## Calculated formation energy and volume per atom of crystals of space group I4_1/amd

The table lists the formation energy and volume per atom of 9 crystals of space group I4_1/amd, calculated with MACE-MPA-0 in MACE. Mean atomic masses are given for reference and were obtained from the formulae, not from the calculations.

| crystal | formation energy (eV/atom) | volume per atom (Å³) | mean atomic mass (u) |
|---|---|---|---|
| CaLi4N2 | −0.532 | 12.8 | 13.69 |
| SrLi4N2 | −0.474 | 13.9 | 20.48 |
| BaLi4N2 | −0.403 | 15.2 | 27.59 |
| CrB | −0.545 | 8.2 | 31.40 |
| Ti2N | −1.327 | 12.9 | 36.58 |
| ZrS2 | −1.422 | 24.0 | 51.78 |
| MoB | −0.517 | 10.4 | 53.38 |
| NbSe2 | −0.581 | 22.2 | 83.62 |
| Ta2CN | −0.824 | 11.2 | 96.98 |

At the ends of the range of the volume per atom stand ZrS2 (24.0 Å³) and CrB (8.2 Å³). Within this set, the formation energy cannot be inferred from the volume per atom, as no clear relation between them is seen. Each step down the group raises the volume per atom, as the series CaLi4N2 12.8 Å³, SrLi4N2 13.9 Å³, BaLi4N2 15.2 Å³ shows. Nearly equal values of the volume per atom are found for CaLi4N2 and Ti2N (12.8 Å³, 12.9 Å³), but the formation energy is clearly different (−0.532 eV/atom against −1.327 eV/atom).